# Crystals of space group R-3 that contain oxygen: formation energy, density and mean nearest-neighbour distance

Listed below are 9 crystals of space group R-3 that contain oxygen together with their formation energy, density and mean nearest-neighbour distance, each obtained from a SevenNet-0+D3(BJ) calculation in SevenNet 0.13.0.

```
crystal        formation energy (eV/atom)  density (g/cm³)  mean nearest-neighbour distance (Å)
La2ScAlO6                         -3.5503             6.15                                2.031
Na2Sr6BiSbO12                     -2.3944             5.49                                2.218
Li8PbO6                           -1.8324             4.40                                1.928
LiNbO3                            -2.5113             4.38                                1.949
Sc4ZrTi2O12                       -3.4148             4.31                                2.005
Sc4Ti3O12                         -3.3658             4.20                                1.994
NaNbO3                            -2.4751             4.19                                1.997
Li8SnO6                           -2.0174             3.46                                1.920
Li8GeO6                           -2.0155             3.13                                1.910
```

There is a general tendency for the density to be higher where the mean nearest-neighbour distance is larger, although the pattern is not strict. NaNbO3 and Li8PbO6 illustrate an exception: the mean nearest-neighbour distance of NaNbO3 (1.997 Å) is larger than that of Li8PbO6 (1.928 Å), but the density of NaNbO3 (4.19 g/cm³) is lower than that of Li8PbO6 (4.40 g/cm³). Of the crystals listed, La2ScAlO6 has the highest density, at 6.15 g/cm³, and Li8GeO6 the lowest density, at 3.13 g/cm³. If the table is divided according to whether the crystals contain lithium, the 4 that do have a mean density of 3.84 g/cm³ and the rest 4.87 g/cm³.